For 8 crystals that contain lead, the formation energy, mean nearest-neighbour distance and density were calculated with r2SCAN using VASP, and the results are given in the table.

| crystal | formation energy (eV/atom) | mean nearest-neighbour distance (Å) | density (g/cm³) |
|---|---|---|---|
| Cs2CdPbBr6 (P4/mmm) | -1.58 | 3.037 | 4.6 |
| Ag3Pb (Fm-3m) | 0.09 | 2.969 | 10.9 |
| SiGe2Pb (R3m) | 0.23 | 2.487 | 6.0 |
| Cs4Pb4I9Br3 (Pm) | -1.41 | 3.290 | 5.1 |
| Ge7Pb5 (C2) | 0.26 | 2.736 | 8.2 |
| SiPb2C (P-4m2) | 1.03 | 2.451 | 7.8 |
| GePb2 (fluorite) | 0.16 | 3.097 | 8.8 |
| In4PbTe3 (I4/mcm) | -0.28 | 3.187 | 6.9 |

Crystals with a higher formation energy tend to have a smaller mean nearest-neighbour distance. An exception to this tendency is provided by In4PbTe3 and Cs2CdPbBr6: In4PbTe3 has the higher formation energy of the two (-0.28 eV/atom against -1.58 eV/atom), yet its mean nearest-neighbour distance (3.187 Å) is larger than that of Cs2CdPbBr6 (3.037 Å). The largest mean nearest-neighbour distance in the table is found for Cs4Pb4I9Br3 (3.290 Å), and the smallest mean nearest-neighbour distance for SiPb2C (2.451 Å).